This table lists 17 crystals of space group P4mm. For each one it gives the mean nearest-neighbour distance and formation energy. All values were calculated with PBE in VASP 6.6.1.

| crystal | mean nearest-neighbour distance (Å) | formation energy (eV/atom) |
|---|---|---|
| HgSn2N2 | 2.2538 | 0.6859 |
| MnFe2Ni | 2.4348 | 0.0603 |
| WMoS6 | 2.2203 | -0.0867 |
| Ta3NbSe10 | 2.4506 | -0.2832 |
| CeB5C | 1.7846 | -0.3212 |
| Li2Be2SiS | 2.3757 | -0.3842 |
| Cd3Pb3Se4S2 | 2.8069 | -0.4821 |
| Ti2Al2Ni2CuRu | 2.5732 | -0.5037 |
| Rb3K3Ag2O2 | 2.9590 | -0.5673 |
| Al3NiCuIr | 2.5528 | -0.6109 |
| Ti3Al3RhRu5 | 2.6091 | -0.7787 |
| SrHfSb2S2 | 2.7592 | -0.9817 |
| Hf3WCN3 | 2.1938 | -1.1343 |
| Zr2Ge2SO | 2.5405 | -1.2538 |
| Ti2HgO2 | 2.1627 | -1.5857 |
| NaNbBi2O6 | 2.1671 | -1.7449 |
| ScTiN2 | 2.1390 | -1.8065 |

What about the formation energy and the mean nearest-neighbour distance? In this table I don't see a clear link between them. Now group them. Crystals that contain oxygen: 4 of them, mean formation energy -1.2879 eV/atom. All the others: mean formation energy -0.5098 eV/atom. The formation energy runs from -1.8065 eV/atom for ScTiN2 up to 0.6859 eV/atom for HgSn2N2. These results say nothing about whether the crystals can be made. Some of them have only been proposed on paper.